### Computed maximum zone-centre phonon frequency without LO shift, volume per atom, density and minimum optical phonon frequency for a set of crystals of space group I-42m

The table below gives the maximum zone-centre phonon frequency without LO shift, volume per atom, density and minimum optical phonon frequency of 12 crystals of space group I-42m, as calculated with MACE-MPA-0 in MACE 0.3.16.

```
crystal     max. phonon at Γ, no LO shift (cm⁻¹)  volume per atom (Å³)  density (g/cm³)  min. optical phonon at Γ (cm⁻¹)
NiSi3P4                                      393                17.351             3.19                            111.6
Ga3AlAs4                                     329                23.581             4.72                             84.7
ZrHf2NbO8                                    652                11.377             8.14                             79.5
Cu2HgGeS4                                    326                20.521             5.35                             41.6
Ca2AlAgTe4                                   260                38.346             3.93                             16.7
KLaZr2O6                                     725                14.259             5.32                           -109.7
KLaSn2O6                                     697                13.644             6.22                           -111.4
KPb2BiO6                                     601                15.295             8.23                           -183.7
CaMgTi2O6                                    835                11.044             3.85                           -204.3
BaHfAl2O6                                    680                11.113             6.96                           -217.6
YScAl2O6                                     795                 9.949             4.74                           -249.2
MgHfAl2O6                                    888                 9.653             6.07                           -298.6
```

A tendency is apparent: the maximum zone-centre phonon frequency without LO shift is mostly lower in those crystals where the volume per atom is larger. An exception is found in KLaZr2O6 and ZrHf2NbO8. The volume per atom of KLaZr2O6 is larger (14.259 Å³ against 11.377 Å³), but its maximum zone-centre phonon frequency without LO shift, at 725 cm⁻¹, is higher than that of ZrHf2NbO8, at 652 cm⁻¹. The values of maximum zone-centre phonon frequency without LO shift lie between 260 cm⁻¹, found for Ca2AlAgTe4, and 888 cm⁻¹, found for MgHfAl2O6. The mean maximum zone-centre phonon frequency without LO shift is 734 cm⁻¹ for the 8 crystals that contain oxygen, as against 327 cm⁻¹ for the rest of the table.

The table lists phonon frequencies, with imaginary frequencies entered as negative numbers. Any such entry signifies that the structure is not stable as it stands.